The distance to the site's neighbours and maximum gap near the Fermi level of point defects in crystals that contain indium

My calculations with PBE in Quantum ESPRESSO 7.5 gave the distance to the site's neighbours and maximum gap near the Fermi level of the 12 point defects in crystals that contain indium shown in the table.

```
crystal    crystal structure                      defect  mean distance to neighbours (Å)  max. gap near the Fermi level (eV)
GaInAsP                  R3m                    14.3% Zn                            2.419                                0.22
InN              zinc blende  Pb-doped, cell of 32 atoms                            2.244                                0.28
InMo3Se3              P6_3/m  Sb-doped, cell of 28 atoms                            2.894                                0.38
ScInN2                P4/mmm  Ti-doped, cell of 32 atoms                            2.219                                0.52
GaIn3O6                   R3                     16.7% P                            2.384                                0.52
Sc4InN5                 C2/m  Se-doped, cell of 30 atoms                            2.546                                0.68
Sc2InN3                P-3m1   C-doped, cell of 24 atoms                            2.298                                0.85
AlGaIn2O6                 R3  Hg-doped, cell of 40 atoms                            2.286                                1.07
InGaZnO4                 R3m                      25% Si                            1.777                                1.16
Al3InN4                 P3m1  Cd-doped, cell of 32 atoms                            2.183                                1.28
InBF4                   Pnma   S-doped, cell of 24 atoms                            1.975                                1.59
ScInO3                   R32  Ge-doped, cell of 40 atoms                            2.182                                2.02
```

Of all the crystals in the table, Sb-doped InMo3Se3 has the largest distance to the site's neighbours (2.894 Å) and InGaZnO4 with 25% Si the smallest (1.777 Å). In general I found that a larger maximum gap near the Fermi level goes together with a smaller distance to the site's neighbours, but not in every case. For Se-doped Sc4InN5 and Pb-doped InN, the relation is reversed. The maximum gap near the Fermi level of Se-doped Sc4InN5 is larger (0.68 eV against 0.28 eV), but its distance to the site's neighbours is larger (2.546 Å against 2.244 Å).